### Table of minimum direct gaps for crystals of space group I4/mmm

The table lists the minimum direct gaps of 9 crystals of space group I4/mmm, calculated with HSE06+D3(BJ)-ATM in the unnamed code. All structures come from an earlier relaxation with PBE. The column of mean atomic mass is taken from the formula of each crystal.

| crystal | minimum direct gap (eV) | mean atomic mass (u) |
|---|---|---|
| Sc3Al2N5 | 1.16 | 25.9 |
| Sc4AlN5 | 1.11 | 27.7 |
| Sc4GaN5 | 1.21 | 32.0 |
| YSc4N5 | 1.05 | 33.9 |
| Sc3Ga2N5 | 1.31 | 34.4 |
| Sc4InN5 | 1.26 | 36.5 |
| Y2Sc3N5 | 1.14 | 38.3 |
| Sc3In2N5 | 1.45 | 43.5 |
| LiAuO | 2.70 | 73.3 |

LiAuO has the largest minimum direct gap in the table (2.70 eV). The smallest belongs to YSc4N5 (1.05 eV). As a rule, the minimum direct gap is larger where the mean atomic mass is higher, with some exceptions. YSc4N5 has a higher mean atomic mass than Sc3Al2N5 (33.9 u against 25.9 u). Its minimum direct gap, at 1.05 eV, is nevertheless smaller than the 1.16 eV of Sc3Al2N5. With one element replaced by the next in its group, the minimum direct gap grows each time: Sc3Al2N5 1.16 eV, Sc3Ga2N5 1.31 eV, Sc3In2N5 1.45 eV.